**Density and maximum zone-centre phonon frequency without LO shift of crystals that contain titanium**

For 13 crystals that contain titanium the density and maximum zone-centre phonon frequency without LO shift were computed with PET-MAD-S 1.6, using UPET, and the results are listed below.

| crystal | structure | density (g/cm³) | max. phonon at Γ, no LO shift (cm⁻¹) |
|---|---|---|---|
| Ti2VC3 | I4/mmm | 5.1 | 674.1 |
| TiNb2Si2 | P4/mbm | 6.2 | 443.8 |
| TiAl2W | P3m1 | 7.4 | 378.6 |
| Ti8CN3 | P2/m | 4.8 | 657.6 |
| ZrTiCS | R3m | 5.4 | 560.9 |
| HfTi2NbN4 | P2/m | 8.5 | 564.8 |
| HfTi2MoN4 | Pmm2 | 8.8 | 699.8 |
| TiAl3N4 | P-43m | 3.5 | 743.5 |
| TiTaNb2C4 | P2/m | 8.8 | 652.2 |
| TiRuCN | Cm | 7.2 | 769.0 |
| ZrTi2NbSi4 | Pmmm | 5.2 | 395.2 |
| Ba2ZrTiO6 | P4/mmm | 6.1 | 688.4 |
| ZrTi3Si4 | Pm | 4.6 | 437.2 |

The density does not say much about the maximum zone-centre phonon frequency without LO shift here. The two do not follow any clear pattern. A similar density does not mean a similar maximum zone-centre phonon frequency without LO shift. Ti2VC3 has 5.1 g/cm³ and ZrTi2NbSi4 has 5.2 g/cm³, yet the maximum zone-centre phonon frequencies without LO shift are 674.1 cm⁻¹ and 395.2 cm⁻¹.